# Effective hole mass, effective electron mass, volume per atom and minimum direct gap of crystals that contain gallium from calculation

In a series of GPAW 26.7.0 calculations with LDA, the effective hole mass, effective electron mass, volume per atom and minimum direct gap were determined for 10 crystals that contain gallium, and the table summarizes the outcome.

\begin{tabular}{lrrrrr}
\hline
crystal & structure & hole mass (mₑ) & electron mass (mₑ) & volume per atom (Å³) & minimum direct gap (eV) \\
\hline
GaInTeSe & R3m & 0.1 & 0.06 & 28.136 & 0.3 \\
Ga3AlAs4 & P-43m & 0.1 & 0.05 & 22.345 & 0.8 \\
Ga4As3P & P-43m & 0.1 & 0.05 & 21.739 & 0.8 \\
Al2GaAs2P & I-4m2 & 0.2 & 0.33 & 21.568 & 1.4 \\
Ga3As2P & Cc & 0.1 & 0.05 & 21.527 & 0.9 \\
Al3Ga5S8 & P3m1 & 0.5 & 0.60 & 20.810 & 1.9 \\
ZnAlGaS4 & I-4 & 0.5 & 0.26 & 19.750 & 2.8 \\
ScGaCu2S4 & I-42m & 1.1 & 0.78 & 18.806 & 1.1 \\
LuAlGa2S6 & R3 & 1.1 & 0.36 & 18.655 & 1.1 \\
AlGa3O6 & R3 & 1.4 & 0.28 & 9.367 & 3.6 \\
\hline
\end{tabular}

The volume per atom and the effective hole mass broadly move in opposite directions, so that crystals whose volume per atom is larger usually have a smaller effective hole mass. One pair that departs from this trend is Al2GaAs2P and Ga3As2P. Although the volume per atom of Al2GaAs2P is larger (21.568 Å³ compared with 21.527 Å³), its effective hole mass of 0.2 mₑ is larger than the 0.1 mₑ found for Ga3As2P. At the upper end of the volume per atom values stands GaInTeSe with 28.136 Å³, and at the lower end stands AlGa3O6 with 9.367 Å³.